**Selenium vacancies: maximum shift of a host atom and outward shift of the neighbours**

The table covers 10 selenium vacancies. Each row gives maximum shift of a host atom and outward shift of the neighbours as calculated with PET-OMAD-S+D3(BJ), using UPET.

| crystal | crystal structure | defect | max. shift of a host atom (Å) | mean outward shift of neighbours (Å) |
|---|---|---|---|---|
| Al2GaInSe6 | R3 | Se vacancy (site 1 of 2), cell of 29 atoms | 1.328 | -0.13 |
| GaIn5Se5S | P3m1 | Se vacancy (site 2 of 5), cell of 35 atoms | 0.902 | -0.10 |
| Cu3PSe4 | Pmn2_1 | Se vacancy (site 3 of 3), cell of 31 atoms | 0.657 | 0.30 |
| GaSe | R3m | Se vacancy (site 1 of 2), −1.5% biaxial strain in the (0001) plane, cell of 27 atoms | 0.433 | -0.38 |
| InSe | R3m | Se vacancy (site 1 of 2), −0.5% biaxial strain in the (0001) plane, cell of 27 atoms | 0.429 | -0.39 |
| Al2TeSe | R3m | Se vacancy, cell of 27 atoms | 0.417 | -0.39 |
| Bi3Te2Se | P3m1 | Se vacancy (site 2 of 2), cell of 35 atoms | 0.264 | -0.26 |
| Bi6TeSe5 | P3m1 | Se vacancy (site 5 of 5), cell of 35 atoms | 0.225 | -0.22 |
| Sb2Se3 | R-3m | Se vacancy (3-fold site), cell of 34 atoms | 0.176 | -0.13 |
| WMoSe4 | P-6m2 | Se vacancy (next to 3 W), cell of 23 atoms | 0.061 | -0.05 |

Here the outward shift of the neighbours and the maximum shift of a host atom seem unrelated, at least in any way the table makes clear.